Using the unnamed code with r2SCAN, the net spin moments per atom were calculated for 13 crystals of space group P-3m1. The table shows the results. The crystal structures were relaxed beforehand with PBE, a different method from the one used for these values. The mean atomic mass is not a result of the calculations. It follows directly from the formula.

| crystal | mean atomic mass (u) | net moment per atom (μB) |
|---|---|---|
| Ti2NbO6 | 31.6 | 0.1 |
| ZnCu2SiO4 | 35.6 | 0.0 |
| TiMoN2 | 43.0 | 0.1 |
| GdSc2InO6 | 45.8 | 0.7 |
| CdCu2GeO4 | 47.0 | 0.1 |
| AlCo3 | 50.9 | 0.0 |
| Cs4PtRhF12 | 58.8 | 0.1 |
| Mn3Ga2InNi6 | 64.3 | 1.2 |
| Fe2Ni9Pt | 69.6 | 1.1 |
| Mn2Pd | 72.1 | 2.6 |
| Fe2Pd | 72.7 | 2.1 |
| Eu4HgSnS6 | 93.3 | 2.3 |
| Mn3CdTe4 | 98.5 | 1.8 |

Grouping the crystals helps here: the 3 that contain manganese have a mean net spin moment per atom of 1.9 μB, the rest a mean of 0.7 μB. A larger net spin moment per atom mostly goes with a higher mean atomic mass in this table. Compare Ti2NbO6 with AlCo3. The net spin moment per atom of Ti2NbO6 is larger (0.1 μB against 0.0 μB), while its mean atomic mass is lower (31.6 u against 50.9 u).